**Sheets that contain selenium and their calculated work function and density of states near the Fermi level**

The table lists the work function and density of states near the Fermi level of 18 sheets that contain selenium, all calculated with r2SCAN+rVV10 in VASP. The atoms sit where a prior PBE+D3(BJ) relaxation put them.

| crystal | form | work function (eV) | DOS within 0.2 eV of the Fermi level (states/eV per atom) |
|---|---|---|---|
| ZrSnSe4 | 2 layers | 6.137 | 0.176 |
| TiSnSe2S2 | single layer | 6.123 | 0.167 |
| TiSnSe4 | 2 layers | 5.905 | 0.203 |
| TiSn2Se6 | 2 layers | 5.850 | 0.150 |
| NbSe2 | 5 layers | 5.790 | 0.831 |
| VSnSe4 | single layer | 5.780 | 0.395 |
| HfVSe4 | 2 layers | 5.716 | 0.313 |
| TiSeS | 4 layers | 5.574 | 0.196 |
| TaSe2 | 2 layers | 5.572 | 0.769 |
| TaWSe4 | 3 layers | 5.539 | 0.492 |
| TiSe2 | 3 layers | 5.497 | 0.225 |
| GaSbTeSe2 | single layer | 5.422 | 0.280 |
| TaSn3Se8 | 2 layers | 5.378 | 0.151 |
| CuSe | 4 layers | 5.139 | 0.419 |
| HfTiTe2Se2 | 2 layers | 5.064 | 0.231 |
| HfTaSe4 | 3 layers | 4.917 | 0.350 |
| Hf4Te4SeS3 | single layer | 4.726 | 0.130 |
| ReMoSe4 | single layer | 4.500 | 0.407 |

There is no clear pattern between density of states near the Fermi level and work function across these crystals.